### Point defects in crystals that contain aluminium: substitution energy, density of states near the Fermi level, change in volume per atom and distance to the site's neighbours

We calculated the substitution energy, density of states near the Fermi level, change in volume per atom and distance to the site's neighbours of 8 point defects in crystals that contain aluminium with PBEsol. The runs were done in VASP 6.6.1. The table shows the results.

```
crystal  crystal structure                                                             defect  substitution energy (eV)  DOS within 0.4 eV of the Fermi level (states/eV per atom)  change in volume (%)  mean distance to neighbours (Å)
AlNiCu                I4mm                                         Ga-doped, cell of 27 atoms                     0.432                                                      0.431                 0.204                            2.648
VAlFe2             Heusler                                         Zn-doped, cell of 32 atoms                     1.417                                                      0.383                 1.195                            2.493
Ti3AlC               Pm-3m                                         La-doped, cell of 40 atoms                     3.443                                                      0.659                 3.068                            2.331
Al2Cu               I4/mcm                                         Fe-doped, cell of 24 atoms                    -0.264                                                      0.399                -0.898                            2.470
Al5Mo               P6_322                                         Ga-doped, cell of 36 atoms                     0.311                                                      0.207                 0.025                            2.786
AlRu                P4/mmm  Ir-doped, +3% biaxial strain in the (001) plane, cell of 32 atoms                    -0.852                                                      0.721                 0.101                            2.785
AlCo             CsCl type                                         Mo-doped, cell of 32 atoms                     2.032                                                      0.644                 1.407                            2.443
AlGaSbP                R3m                                         As-doped, cell of 28 atoms                    -0.005                                                      0.053                 0.825                            2.520
```

- Crystals with a larger change in volume per atom mostly have a higher substitution energy.
- One exception is Ir-doped AlRu. It has a larger change in volume per atom than Fe-doped Al2Cu (0.101 % against -0.898 %), but a lower substitution energy (-0.852 eV against -0.264 eV).
- The largest value of the change in volume per atom is 3.068 %, for La-doped Ti3AlC. The smallest is -0.898 %, for Fe-doped Al2Cu.